**Crystals of the Cu3Au type: lattice parameter a, elastic constant C11, density of states near the Fermi level and transverse speed of sound**

The table below covers 14 crystals of the Cu3Au type and gives the lattice parameter a, elastic constant C11, density of states near the Fermi level and transverse speed of sound of each. r2SCAN calculations in VASP supply every value.

```
crystal   a (Å)  C11 (GPa)  DOS within 0.2 eV of the Fermi level (states/eV per atom)  transverse speed of sound (km/s)
Co3Ni    3.4980     260.22                                                        0.8                               3.2
Ni3Ge    3.5364     307.83                                                        0.6                               3.2
Ni3Sb    3.6941     265.09                                                        0.8                               2.6
TaRu3    3.8772     418.26                                                        1.1                               3.1
NbIr3    3.9042     560.72                                                        0.3                               3.4
TiPt3    3.9236     375.40                                                        0.3                               2.6
InPt3    4.0183     288.73                                                        0.7                               2.0
ScGa3    4.0784     146.52                                                        0.4                               2.6
YPd3     4.0990     197.38                                                        0.4                               2.5
Ti3Hg    4.1235     181.50                                                        1.2                               2.6
LuGa3    4.1702     144.36                                                        0.4                               2.3
ThPt3    4.2192     262.49                                                        0.5                               1.6
NiHg3    4.2238      99.58                                                        0.5                               0.8
LaIn3    4.7680      93.02                                                        0.5                               2.0
```

In most cases, a crystal whose elastic constant C11 is higher has a smaller lattice parameter a. TiPt3 and Co3Ni run against this tendency: TiPt3 has the higher elastic constant C11 (375.40 GPa against 260.22 GPa), yet its lattice parameter a is larger (3.9236 Å against 3.4980 Å). Nearly equal elastic constants C11 (260.22 GPa for Co3Ni, 262.49 GPa for ThPt3) go with clearly different lattice parameters a (3.4980 Å and 4.2192 Å).